Computed minimum direct gap and effective hole mass for a set of crystals of space group P3m1

Here we look at 12 crystals of space group P3m1. Their minimum direct gap and effective hole mass, as listed below, are results of calculations with WC, performed in Quantum ESPRESSO. All structures had been relaxed beforehand, using PBEsol. The mean atomic mass is included for comparison. It is fixed by the formula and is not a computed result.

```
crystal	minimum direct gap (eV)	hole mass (mₑ)	mean atomic mass (u)
GaIn2P3	0.474	0.13	65
MgZn5Te6	1.250	0.24	93
MgCd2Te3	0.985	0.24	105
Ge2PbC3	0.692	0.24	65
MgCdTe2	1.270	0.29	98
B3P2N	0.999	0.31	18
MgZn5S6	2.092	0.47	45
YGa4InN6	0.713	0.58	47
GaBN2	3.307	0.71	27
Al5GaN6	3.361	0.76	24
LuYO3	4.427	0.81	62
LaScO3	3.781	1.98	46
```

In most cases, a crystal whose minimum direct gap is larger also has an effective hole mass that is larger. The trend does not hold for MgZn5Te6 and YGa4InN6. Although the minimum direct gap of MgZn5Te6 is larger (1.250 eV compared with 0.713 eV), its effective hole mass of 0.24 mₑ is smaller than the 0.58 mₑ of YGa4InN6. The effective hole mass ranges from 0.13 mₑ for GaIn2P3 to 1.98 mₑ for LaScO3.